Listed below are 9 crystals of space group P-1 that contain selenium with their lattice parameter b, lattice parameter c and volume per atom, as computed with PBEsol in GPAW 26.7.0.

<table>
<tr><th>crystal</th><th>b (Å)</th><th>c (Å)</th><th>volume per atom (Å³)</th></tr>
<tr><td>K2SnSe3</td><td>7.54</td><td>8.6486</td><td>32.6</td></tr>
<tr><td>Pb8Te6SeS</td><td>8.92</td><td>8.9255</td><td>31.5</td></tr>
<tr><td>Tl2SnSe3</td><td>7.14</td><td>7.9519</td><td>29.1</td></tr>
<tr><td>Na2SnSe3</td><td>6.93</td><td>8.3152</td><td>26.4</td></tr>
<tr><td>RhSb2Se8</td><td>6.27</td><td>6.5870</td><td>23.3</td></tr>
<tr><td>WSe3</td><td>6.27</td><td>9.3401</td><td>22.5</td></tr>
<tr><td>PdPt3Se4S4</td><td>5.66</td><td>8.1302</td><td>21.1</td></tr>
<tr><td>Pd3PtSe4S4</td><td>5.69</td><td>7.6601</td><td>20.2</td></tr>
<tr><td>TiSnSe4O12</td><td>6.73</td><td>8.5195</td><td>14.4</td></tr>
</table>

The table shows a tendency for the volume per atom to rise with the lattice parameter b. Contrary to this tendency, the volume per atom of TiSnSe4O12 (14.4 Å³) is smaller than that of PdPt3Se4S4 (21.1 Å³), even though the lattice parameter b of TiSnSe4O12 (6.73 Å) is larger than that of PdPt3Se4S4 (5.66 Å). The volume per atom is largest for K2SnSe3, at 32.6 Å³, and smallest for TiSnSe4O12, at 14.4 Å³.